Calculations with PBEsol in the unnamed code supplied the density of states near the Fermi level and substitution energy of the 9 fluorine-doped crystals shown in the table.

```
crystal    crystal structure                                                               defect  DOS within 0.4 eV of the Fermi level (states/eV per atom)  substitution energy (eV)
Ti2BrN                 P-6m2    F-doped, −1% biaxial strain in the (0001) plane, cell of 36 atoms                                                      0.613                      0.01
V2O3                    R-3c                                            F-doped, cell of 40 atoms                                                      0.535                      0.86
Ti2O               CdI2 type                                            F-doped, cell of 27 atoms                                                      0.456                      2.26
TiN                   I4/mmm  F-doped, +0.75% biaxial strain in the (001) plane, cell of 32 atoms                                                      0.407                     -0.35
ZrHf2NbN4               Cmmm                                            F-doped, cell of 32 atoms                                                      0.349                      0.93
ZrHfN2                P4/mmm     F-doped, +1% biaxial strain in the (001) plane, cell of 32 atoms                                                      0.321                      0.63
Ti4C3N                 Pm-3m                                            F-doped, cell of 32 atoms                                                      0.265                     -0.88
ZrHfC2                  R-3m                                            F-doped, cell of 28 atoms                                                      0.198                     -3.01
LiInO                 P4/mmm                                            F-doped, cell of 24 atoms                                                      0.138                     -1.91
```

Of all entries, the highest density of states near the Fermi level belongs to F-doped Ti2BrN (0.613 states/eV per atom) and the lowest density of states near the Fermi level to F-doped LiInO (0.138 states/eV per atom). A higher density of states near the Fermi level tends to go with a higher substitution energy, although not in every case. F-doped Ti2BrN has a higher density of states near the Fermi level than F-doped ZrHf2NbN4 (0.613 states/eV per atom against 0.349 states/eV per atom), yet its substitution energy is lower, at 0.01 eV against 0.93 eV. Likewise, F-doped TiN and F-doped ZrHfN2 do not follow the pattern. With 0.407 states/eV per atom, F-doped TiN has the higher density of states near the Fermi level of the two, compared with 0.321 states/eV per atom for F-doped ZrHfN2, yet the substitution energy of F-doped TiN (-0.35 eV) is lower than that of F-doped ZrHfN2 (0.63 eV).

All defects are treated as neutral. Their energies are given for exchange of atoms with the pure elements.